**Table of lattice parameter c, volume per atom and effective electron mass for crystals of space group P-1 that contain nitrogen**

Calculated values (rVV10, the unnamed code) of the lattice parameter c, volume per atom and effective electron mass for 13 crystals of space group P-1 that contain nitrogen follow. Mean atomic mass comes from the formula alone, not from the calculations.

```
crystal	c (Å)	volume per atom (Å³)	mean atomic mass (u)	electron mass (mₑ)
HgH4C3I2N	10.906	17.6	46.22	0.819
HgH4C3NCl2	9.963	13.8	29.60	1.527
H3C4S2NO	10.633	12.2	13.20	0.929
TeH5C5N3	8.409	12.0	16.77	1.289
SiH22C16Br6N2F2	10.832	11.8	16.08	2.152
PtH12C12N2Cl4	8.207	11.6	16.81	0.917
PdH12C12N2Cl4	8.279	11.5	13.95	1.021
NiH12C12N2Cl4	8.063	11.2	12.41	0.991
HgH14C14N2Cl2O	10.353	10.9	14.64	2.699
H5C5SN3	7.472	10.5	9.94	2.400
H4C8N	9.031	10.1	8.78	2.201
H11C16N3	8.874	9.5	8.18	5.421
H5C5N3O	9.772	9.3	8.79	2.113
```

The largest effective electron mass in the table belongs to H11C16N3 (5.421 mₑ), the smallest to HgH4C3I2N (0.819 mₑ). Effective electron mass and volume per atom tend to move in opposite directions in this table. HgH4C3NCl2 and PtH12C12N2Cl4 do not fit. The effective electron mass is larger for HgH4C3NCl2 (1.527 mₑ against 0.917 mₑ), while the volume per atom of HgH4C3NCl2 is larger (13.8 Å³ against 11.6 Å³). HgH14C14N2Cl2O has a larger effective electron mass than H5C5N3O (2.699 mₑ against 2.113 mₑ), yet a larger volume per atom (10.9 Å³ against 9.3 Å³). This pair is a further exception. The series NiH12C12N2Cl4 0.991 mₑ, PdH12C12N2Cl4 1.021 mₑ, PtH12C12N2Cl4 0.917 mₑ changes one element down a group, but the effective electron mass does not move consistently.